Crystals of space group C2/m: calculated maximum atomic spin moment and degree of spin polarisation near the Fermi level

Each row of the table below is one of 14 crystals of space group C2/m. The columns give the maximum atomic spin moment and degree of spin polarisation near the Fermi level, which we calculated with PBE+D3(BJ) in VASP 6.6.1.

```
crystal	max. spin moment of an atom (μB)	degree of spin polarisation (%)
CrNiO4	1.88	95
Hf2VS6	1.00	94
HfVS4	1.02	85
Zr2VSe4S2	1.18	78
VPt2S6	1.21	75
VPtS4	1.16	75
VPt2Se6	1.47	66
VPtSe4	1.31	61
VPt2Te2Se4	1.58	60
Ti2VSe4S2	0.95	45
VPtTe4	1.50	43
MnCo2O6	2.68	33
Cr2MoS6	1.46	32
Hf2MoS6	0.59	27
```

The largest maximum atomic spin moment in the table belonged to MnCo2O6, with 2.68 μB, and the smallest to Hf2MoS6, with 0.59 μB. In this set of crystals, the maximum atomic spin moment told us little about the degree of spin polarisation near the Fermi level. We saw no clear pattern between them. In the series VPtS4 1.16 μB, VPtSe4 1.31 μB, VPtTe4 1.50 μB, only one element changed, each time to the next one down the same group. Each step raised the maximum atomic spin moment. Averaged over the 8 crystals that contain sulfur, the maximum atomic spin moment was 1.07 μB. Averaged over the others, it was 1.74 μB. Two crystals with nearly equal maximum atomic spin moment were VPt2Se6 and Cr2MoS6 (1.47 μB and 1.46 μB). Even so, the degree of spin polarisation near the Fermi level of VPt2Se6 was 66 % and that of Cr2MoS6 was 32 %.